Calculations with PET-MAD-S 1.6, carried out in UPET 0.3.1, gave the maximum zone-centre phonon frequency without LO shift and lattice parameter c of 6 crystals of space group Fddd that contain silicon shown in the table.

```
crystal	max. phonon at Γ, no LO shift (cm⁻¹)	c (Å)
HfSi2	349	8.900
TaSi2	419	8.663
ZrSi2	348	8.964
TiSi2	426	8.498
NbSi2	411	8.677
VSi2	491	8.344
```

Among these crystals, the lattice parameter c reached its maximum of 8.964 Å for ZrSi2 and its minimum of 8.344 Å for VSi2. For every pair of crystals, the one with the larger value of maximum zone-centre phonon frequency without LO shift had the smaller value of lattice parameter c, so one ranking was the inverse of the other.